Calculated minimum optical phonon frequency, density and maximum zone-centre phonon frequency without LO shift of crystals that contain nickel

We calculated the minimum optical phonon frequency, density and maximum zone-centre phonon frequency without LO shift of 10 crystals that contain nickel. The method was PET-OMat-S. The calculations ran in UPET. Unlike the other values, the mean atomic mass is fixed by the formula.

| crystal | structure | mean atomic mass (u) | min. optical phonon at Γ (cm⁻¹) | density (g/cm³) | max. phonon at Γ, no LO shift (cm⁻¹) |
|---|---|---|---|---|---|
| MnNiRhGe | F-43m | 72.3 | 122.2 | 9.10 | 226 |
| Ni4Pt3 | C2/m | 117.1 | 88.6 | 14.87 | 249 |
| CoNi2 | CdI2 type | 58.8 | 120.8 | 9.06 | 270 |
| CoNi6Pt | Fm-3m | 75.8 | 107.8 | 10.93 | 292 |
| Ni2Sb2PCl | P2_1 | 71.2 | 43.9 | 6.46 | 318 |
| Ni5Pd3Si2Ge2 | P3m1 | 67.8 | 49.3 | 8.63 | 349 |
| Al4Ni3Pt | Pm | 59.9 | 101.6 | 7.66 | 376 |
| CoNiSi4 | P4/mmm | 38.3 | 161.9 | 4.92 | 381 |
| KNaNiF4 | I4mm | 28.1 | −65.5 | 3.21 | 459 |
| NaLiNi2O4 | C2/m | 26.4 | 122.2 | 4.63 | 592 |

The highest density in the table belongs to Ni4Pt3, at 14.87 g/cm³. The lowest belongs to KNaNiF4, at 3.21 g/cm³. As a rule, a higher density goes with a lower maximum zone-centre phonon frequency without LO shift in this table. The tendency does not hold for Ni4Pt3 and MnNiRhGe. The density of Ni4Pt3 is 14.87 g/cm³, that of MnNiRhGe is 9.10 g/cm³. The maximum zone-centre phonon frequency without LO shift of Ni4Pt3 is 249 cm⁻¹, that of MnNiRhGe is 226 cm⁻¹, so it is higher for Ni4Pt3. Group the crystals by whether they contain platinum. There are 3 that do, with a mean density of 11.15 g/cm³. The others have a mean density of 6.57 g/cm³. Check the phonon table for negative frequencies. Each one stands for an imaginary frequency. Their presence means that this form of the structure is not stable.